Volume per atom and lattice parameter b of crystals of space group Pnma

The following table contains calculated values of volume per atom and lattice parameter b for 9 crystals of space group Pnma. The calculations were carried out in the unnamed code with PBE+D3(BJ).

```
crystal  volume per atom (Å³)  b (Å)
BiSI                     29.9   4.16
In2Se3                   29.6   3.94
BiSbSe3                  26.9   4.05
GaSbSe3                  26.6   3.95
TaTe2                    25.5   3.50
SbAsSe3                  24.9   3.84
ReTe2                    24.2   3.86
WTeSe                    22.4   3.39
IrS2                     16.6   3.58
```

A larger lattice parameter b mostly goes with a larger volume per atom in this table, but not in every case. Not all crystals follow the trend, as ReTe2 and TaTe2 show. The lattice parameter b is larger for ReTe2 (3.86 Å versus 3.50 Å), but the volume per atom of ReTe2, 24.2 Å³, is smaller than that of TaTe2, 25.5 Å³. The volume per atom ranges from 16.6 Å³ for IrS2 to 29.9 Å³ for BiSI.